Below are 10 crystals of space group P4/mmm with their density, Young's modulus, transverse speed of sound and volume per atom, as calculated in MACE 0.3.16 with MACE-MPA-0.

| crystal | density (g/cm³) | Young's modulus (GPa) | transverse speed of sound (km/s) | volume per atom (Å³) |
|---|---|---|---|---|
| Cs2BrCl | 4.0 | 16.5 | 1.3 | 39.6 |
| K6BiAs | 2.9 | 14.8 | 1.4 | 37.0 |
| In2SeS | 5.8 | 40.6 | 1.7 | 24.6 |
| Mn2TeSe | 5.9 | 69.3 | 2.2 | 22.1 |
| SrPbO2 | 7.5 | 104.0 | 2.3 | 18.0 |
| NbCoRu2 | 10.5 | 249.5 | 3.0 | 14.0 |
| CoNi6Cu | 8.9 | 243.7 | 3.3 | 11.1 |
| Sr2ZrTaO6 | 6.4 | 198.1 | 3.4 | 14.1 |
| BaSr2Nb3O9 | 5.9 | 192.4 | 3.5 | 13.8 |
| NbSiCN | 5.7 | 212.2 | 3.7 | 10.7 |

There is a rough trend that the volume per atom is smaller where the transverse speed of sound is higher. Sr2ZrTaO6 and NbCoRu2 go the other way. Although the transverse speed of sound of Sr2ZrTaO6 (3.4 km/s) is higher than that of NbCoRu2 (3.0 km/s), the volume per atom of Sr2ZrTaO6 (14.1 Å³) is larger than that of NbCoRu2 (14.0 Å³).